What you see in the table are the band gaps of 13 crystals of four elements, calculated with PBEsol using GPAW. The geometry of each crystal comes from an earlier relaxation with PBE. Keep in mind that the mean atomic mass comes from the formula, not from the calculations.

```json
[
  {"crystal": "AlGaInAs3", "structure": "Imm2", "mean atomic mass (u)": 72.7, "band gap (eV)": 0.230},
  {"crystal": "GaInCu2O4", "structure": "P-3m1", "mean atomic mass (u)": 47.0, "band gap (eV)": 0.295},
  {"crystal": "SiSn2PbO8", "structure": "C2", "mean atomic mass (u)": 50.1, "band gap (eV)": 0.399},
  {"crystal": "Al2GaBP4", "structure": "Pm", "mean atomic mass (u)": 32.3, "band gap (eV)": 0.788},
  {"crystal": "BaTiSO2", "structure": "Pm", "mean atomic mass (u)": 49.9, "band gap (eV)": 1.663},
  {"crystal": "LuNbSi2O8", "structure": "I-4m2", "mean atomic mass (u)": 37.7, "band gap (eV)": 2.656},
  {"crystal": "Al2Ga2AsN3", "structure": "Cm", "mean atomic mass (u)": 38.8, "band gap (eV)": 0.000},
  {"crystal": "Ta2NbWS8", "structure": "P2/m", "mean atomic mass (u)": 74.6, "band gap (eV)": 0.000},
  {"crystal": "Na2TaAsO6", "structure": "R-3", "mean atomic mass (u)": 39.8, "band gap (eV)": 2.307},
  {"crystal": "GaInBiAs", "structure": "Pmm2", "mean atomic mass (u)": 117.1, "band gap (eV)": 0.000},
  {"crystal": "PdPtSbAs", "structure": "P3m1", "mean atomic mass (u)": 124.5, "band gap (eV)": 0.000},
  {"crystal": "ZrHfCuP", "structure": "P2_1/m", "mean atomic mass (u)": 91.1, "band gap (eV)": 0.000},
  {"crystal": "AlGaIn2O6", "structure": "Cm", "mean atomic mass (u)": 42.2, "band gap (eV)": 1.359}
]
```

SiSn2PbO8 (50.1 u) and BaTiSO2 (49.9 u) are close in mean atomic mass. In band gap they are clearly apart, at 0.399 eV and 1.663 eV. In general, a higher mean atomic mass comes with a smaller band gap in this table, with some exceptions. SiSn2PbO8 and Al2Ga2AsN3 go against the trend. SiSn2PbO8 has the higher mean atomic mass of the two (50.1 u versus 38.8 u), but its band gap of 0.399 eV is larger than the 0.000 eV we get for Al2Ga2AsN3. Na2TaAsO6 and Al2GaBP4 break the pattern too. Na2TaAsO6 has the higher mean atomic mass of the two (39.8 u against 32.3 u), but its band gap of 2.307 eV is larger than the 0.788 eV of Al2GaBP4. For the 6 crystals that contain oxygen, the band gap averages 1.447 eV, compared with 0.145 eV for the remaining ones.